Below, the densities of states near the Fermi level of 9 crystals of the Cu3Au type that contain platinum are shown. These values were obtained from PW91 calculations in FLEUR MaX-R8.1. Relaxation of the structures was done beforehand, with PBE. The column of mean atomic mass comes from the formula, not from the calculations.

| crystal | DOS within 0.2 eV of the Fermi level (states/eV per atom) | mean atomic mass (u) |
|---|---|---|
| Fe3Pt | 1.133 | 90.7 |
| Ni3Pt | 1.619 | 92.8 |
| Cu3Pt | 0.443 | 96.4 |
| Ag3Pt | 0.320 | 129.7 |
| MnPt3 | 0.813 | 160.0 |
| FePt3 | 1.080 | 160.3 |
| InPt3 | 0.778 | 175.0 |
| Pt3Sn | 0.295 | 176.0 |
| Pt3Pb | 0.285 | 198.1 |

In most cases, a higher mean atomic mass goes with a lower density of states near the Fermi level. Exceptions may occur. FePt3 is an exception. Its mean atomic mass is higher than that of Cu3Pt (160.3 u against 96.4 u). Yet its density of states near the Fermi level, 1.080 states/eV per atom, is higher than that of Cu3Pt, 0.443 states/eV per atom. The density of states near the Fermi level ranges from 0.285 states/eV per atom for Pt3Pb to 1.619 states/eV per atom for Ni3Pt.